## Table of work function and density of states near the Fermi level for films that contain nitrogen

The work function and density of states near the Fermi level of 10 films that contain nitrogen were calculated with PBE in CP2K 2026.2 and are tabulated below. The calculations use structures relaxed earlier with PBEsol.

```
crystal         crystal structure    film  work function (eV)  DOS within 0.2 eV of the Fermi level (states/eV per atom)
TiCrN2(110)                P4/mmm   8.3 Å                 3.2                                                       0.30
TaN(10-10)                  P-62m   7.5 Å                 4.4                                                       0.37
Hf5C2N3(110)               I4/mmm   4.5 Å                 2.6                                                       0.37
ZrTi2N2O(110)                I4mm   8.7 Å                 2.4                                                       0.49
ZrHfN2(100)                  Pmmn   9.4 Å                 3.7                                                       0.51
Zr2TiN3(10-10)              P-3m1   8.2 Å                 3.7                                                       0.54
HfMoN2(11-20)               P-6m2  10.8 Å                 3.0                                                       0.59
Zr2HfN3(001)                 Immm   4.8 Å                 3.1                                                       0.61
HfTiN2(11-20)               P-6m2   6.1 Å                 3.6                                                       0.65
Ti2NO(11-20)                 R-3m   4.5 Å                 3.2                                                       0.79
```

ZrTi2N2O(110) has the smallest work function (2.4 eV), and TaN(10-10) the largest (4.4 eV). Density of states near the Fermi level and work function are not clearly related in these crystals.